The outward shift of the neighbours, maximum shift of a host atom and gap between filled and empty levels given below were computed for 14 point defects in crystals that contain germanium at the PBE level, with VASP 6.6.1 used for all runs.

\begin{tabular}{lrrrrr}
\hline
crystal & crystal structure & defect & mean outward shift of neighbours (Å) & max. shift of a host atom (Å) & gap between filled and empty levels (eV) \\
\hline
Zr2HfGeS8 & P-42m & S vacancy (4-fold site), cell of 23 atoms & -0.49 & 0.487 & 0.881 \\
SiGe & Cm & Si vacancy (site 6 of 6), cell of 35 atoms & -0.11 & 0.321 & 0.000 \\
Si5Ge7N16 & P1 & N vacancy (site 16 of 16), cell of 27 atoms & -0.08 & 0.216 & 0.000 \\
In6PtGe2O9 & Fm-3m & Ge-on-In antisite, cell of 36 atoms & -0.07 & 0.312 & 0.000 \\
SiGeO4 & Cmmm & Si-on-Ge antisite, cell of 24 atoms & -0.07 & 0.088 & 2.771 \\
SiGe5N8 & I-4 & Ge vacancy (site 2 of 2), cell of 27 atoms & -0.02 & 0.075 & 0.080 \\
Si3Ge3Sn2 & Pm & Ge-on-Si antisite (next to 1 Ge and 3 Sn), cell of 32 atoms & 0.04 & 0.043 & 0.000 \\
Ge3Sn3N8 & Pm & Sn vacancy (site 1 of 3), cell of 27 atoms & 0.05 & 0.435 & 0.000 \\
Si3Ge2O10 & Imm2 & Ge-on-Si antisite (site 1 of 2), cell of 30 atoms & 0.07 & 0.533 & 4.234 \\
Mg4SiGe & P4/mmm & Mg-on-Si antisite, cell of 24 atoms & 0.08 & 0.082 & 0.000 \\
Si3Ge3N8 & P-6 & Ge-on-Si antisite, cell of 28 atoms & 0.08 & 0.092 & 2.985 \\
GeSn2Te2S & P3m1 & Te-on-Ge antisite, cell of 24 atoms & 0.11 & 0.507 & 0.000 \\
Si2GeSn & P-4m2 & Sn-on-Si antisite, +2.4\% biaxial strain in the (001) plane, cell of 32 atoms & 0.17 & 0.171 & 0.000 \\
Al2Ga2GeO8 & Cm & Al vacancy (6-fold site), cell of 25 atoms & 0.20 & 0.298 & 0.066 \\
\hline
\end{tabular}

The values of maximum shift of a host atom show no clear dependence on gap between filled and empty levels here. The mean maximum shift of a host atom is 0.180 Å for the 9 crystals that contain silicon and 0.408 Å for all others in the table. In terms of maximum shift of a host atom, the Ge-on-Si antisite in Si3Ge2O10 comes out on top with 0.533 Å, and the Ge-on-Si antisite in Si3Ge3Sn2 at the bottom with 0.043 Å.